This table gives calculated values of the formation energy, Fermi velocity and density of states near the Fermi level for 7 crystals that contain antimony. The calculations were carried out with PBEsol in VASP.

```
crystal	formation energy (eV/atom)	mean Fermi velocity (×10⁵ m/s)	DOS within 0.2 eV of the Fermi level (states/eV per atom)
VCrSb2 (P-3m1)	0.078	2.47	0.9
VGe2Sb (R3m)	0.163	2.50	0.8
Hg2SbI (P3m1)	-0.087	6.83	0.4
SnSbF (P-6m2)	-0.776	7.04	0.5
AlBiSbAs (R3m)	0.110	9.75	0.5
InNiSb2 (P-4m2)	0.087	5.19	0.5
MnCrSbP (P3m1)	-0.128	2.56	0.8
```

Sorting the crystals by Fermi velocity reveals no consistent pattern in their formation energy. Of all the entries, SnSbF shows the lowest formation energy and VGe2Sb the highest, with values of -0.776 eV/atom and 0.163 eV/atom respectively.